The maximum gap near the Fermi level and maximum atomic spin moment below were calculated for 8 point defects in crystals that contain oxygen with vdW-DF-cx, using SIESTA. The structures were relaxed beforehand with PBE, a different method.

```
crystal,crystal structure,defect,max. gap near the Fermi level (eV),max. spin moment of an atom (μB)
ZrHfO4,I-4m2,"Al-doped, cell of 30 atoms",3.66,0.2
Al3GaO6,R3,"Pb-doped, cell of 40 atoms",1.94,0.2
CaPtO3,Cmcm,"Ca-on-Pt antisite, cell of 30 atoms",0.85,0.3
ZrCdB2O6,R-3,"Ge-doped, cell of 40 atoms",1.95,0.4
HfTiSi2O8,I-4m2,"P-doped, cell of 36 atoms",0.94,0.7
KAlMo2O8,P-3m1,"Mo vacancy, cell of 35 atoms",1.02,0.9
BiFeO3,R3c,"Mn-doped, cell of 30 atoms",0.43,3.7
YMn2O4,C2/c,25% Fe,0.31,4.5
```

In most cases, a crystal with a larger maximum atomic spin moment has a smaller maximum gap near the Fermi level. Compare the Mo vacancy in KAlMo2O8 and the Ca-on-Pt antisite in CaPtO3: the maximum atomic spin moment of the Mo vacancy in KAlMo2O8 is larger (0.9 μB against 0.3 μB), but its maximum gap near the Fermi level is larger (1.02 eV against 0.85 eV). At 3.66 eV, the maximum gap near the Fermi level of Al-doped ZrHfO4 is the largest in the table. At 0.31 eV, that of YMn2O4 with 25% Fe is the smallest.